This table holds calculated electron mean free path at 300 K, phonon-limited resistivity at 300 K and mean nearest-neighbour distance for 6 crystals of space group Pmc2_1. The method was PBEsol, run in the unnamed code.

| crystal | electron mean free path at 300 K (nm) | resistivity from phonons at 300 K (μΩ cm) | mean nearest-neighbour distance (Å) |
|---|---|---|---|
| NiPdSi2 | 11 | 13.75 | 2.32 |
| NiPdGe2 | 11 | 14.73 | 2.39 |
| NiPtSi2 | 11 | 16.00 | 2.32 |
| NiPtGe2 | 10 | 18.54 | 2.39 |
| PdPtSi2 | 9 | 19.71 | 2.42 |
| CoNiGe2 | 4 | 49.57 | 2.31 |

The electron mean free path at 300 K and the mean nearest-neighbour distance are not clearly related here. The mean nearest-neighbour distance is largest for PdPtSi2 and smallest for CoNiGe2. The values are 2.42 Å and 2.31 Å.